**Crystals that contain hafnium, calculated volume per atom and density of states near the Fermi level**

The following table gives volume per atom and density of states near the Fermi level for 11 crystals that contain hafnium. These are calculated values, obtained with the unnamed code at the r2SCAN+SOC level. Mean atomic masses are taken from the formulae rather than from the calculations.

```
crystal     structure  volume per atom (Å³)  DOS within 0.2 eV of the Fermi level (states/eV per atom)  mean atomic mass (u)
HfTaVN3           P-6                10.964                                                        0.3                    75
ZrHf2N           Cmmm                17.617                                                        0.4                   116
HfTaVC3          Imm2                10.868                                                        0.4                    74
HfTi2NiSi4         Pm                15.182                                                        0.5                    56
HfSn2          P6_222                22.253                                                        0.4                   139
ZrHf2WN4         P3m1                11.287                                                        0.3                    86
ZrHf2C3        I4/mmm                12.663                                                        0.1                    81
Hf4O            Pm-3m                18.120                                                        0.6                   146
HfN         rock salt                11.569                                                        0.3                    96
Hf2N        CdI2 type                15.464                                                        0.7                   124
HfZn3Ga3         R-3m                17.685                                                        0.3                    83
```

The largest volume per atom belongs to HfSn2 (22.253 Å³) and the smallest to HfTaVC3 (10.868 Å³). A higher mean atomic mass tends to go with a larger volume per atom, although not in every case. ZrHf2WN4 and HfTi2NiSi4 are an exception: the mean atomic mass of ZrHf2WN4 is higher (86 u against 56 u), but its volume per atom of 11.287 Å³ is smaller than that of HfTi2NiSi4 (15.182 Å³). HfN and HfZn3Ga3 are a further exception: HfN has the higher mean atomic mass (96 u against 83 u), yet its volume per atom, at 11.569 Å³, is smaller than that of HfZn3Ga3 at 17.685 Å³.